The table below lists the maximum shift of a host atom and outward shift of the neighbours of 11 indium vacancies, as calculated with MACE-MPA-0 in MACE 0.3.16.

```
crystal      crystal structure                                                                 defect  max. shift of a host atom (Å)  mean outward shift of neighbours (Å)
GaInO3                P6_3/mmc                                           In vacancy, cell of 29 atoms                          0.257                                   0.3
AlGaInSb3                 Imm2                                           In vacancy, cell of 29 atoms                          0.418                                  -0.4
ScAlIn2N4                 R-3m                                           In vacancy, cell of 31 atoms                          0.158                                   0.1
ScAl2InO6                   R3                                           In vacancy, cell of 39 atoms                          0.183                                   0.1
Ga3InN4                   Amm2  In vacancy, −0.5% biaxial strain in the (010) plane, cell of 31 atoms                          0.145                                   0.0
AlGa3In2As6                 Cm                             In vacancy (site 2 of 2), cell of 35 atoms                          0.503                                  -0.4
GaInS2                       –                                    In vacancy, sheet, cell of 35 atoms                          1.662                                  -0.4
InAg3               Cu3Au type                                           In vacancy, cell of 31 atoms                          0.054                                  -0.1
AlInO3                     R3c                                           In vacancy, cell of 39 atoms                          0.165                                   0.1
In4SbP3                   Amm2                    In vacancy (next to 3 P and 1 Sb), cell of 31 atoms                          2.421                                  -0.6
GaInAs2                  P-4m2                                           In vacancy, cell of 31 atoms                          0.336                                  -0.3
```

The In vacancy in In4SbP3 shows the largest maximum shift of a host atom in the table (2.421 Å), while the smallest belongs to the In vacancy in InAg3 (0.054 Å). A tendency can be seen in the table: a larger maximum shift of a host atom mostly comes with a smaller outward shift of the neighbours. An exception is the In vacancy in GaInO3. Its maximum shift of a host atom of 0.257 Å exceeds the 0.054 Å of the In vacancy in InAg3, but its outward shift of the neighbours, 0.3 Å, is larger than that of the In vacancy in InAg3, -0.1 Å.